For 8 crystals of space group P3m1 that contain oxygen, the static permittivity, birefringence and lattice parameter a were calculated with LDA using VASP 6.6.1, and the results are given in the following table.

```
crystal  static relative permittivity  birefringence, extraordinary less ordinary index   a (Å)
Mg3ZnO4                          6.38                                           -0.0165  3.2131
LuYO3                           17.55                                           -0.0333  3.5584
LaScO3                          22.11                                           -0.0532  3.6561
LaLuO3                          19.96                                           -0.0303  3.7053
LaYO3                           20.31                                           -0.0346  3.7574
YAlO3                           14.03                                           -0.0794  3.3007
YScO3                           20.02                                           -0.0662  3.4892
CaZrO3                          17.74                                           -0.0674  3.5255
```

The highest static permittivity in the table was that of LaScO3 (22.11), and the lowest was that of Mg3ZnO4 (6.38). The static permittivity and the lattice parameter a generally rose together: a higher static permittivity mostly went with a larger lattice parameter a. This tendency did not hold for YScO3 and LuYO3. Although YScO3 had the higher static permittivity (20.02 against 17.55), its lattice parameter a of 3.4892 Å was smaller than the 3.5584 Å of LuYO3. Splitting the table gave a mean static permittivity of 20.79 for the 3 crystals that contain lanthanum and of 15.14 for the others.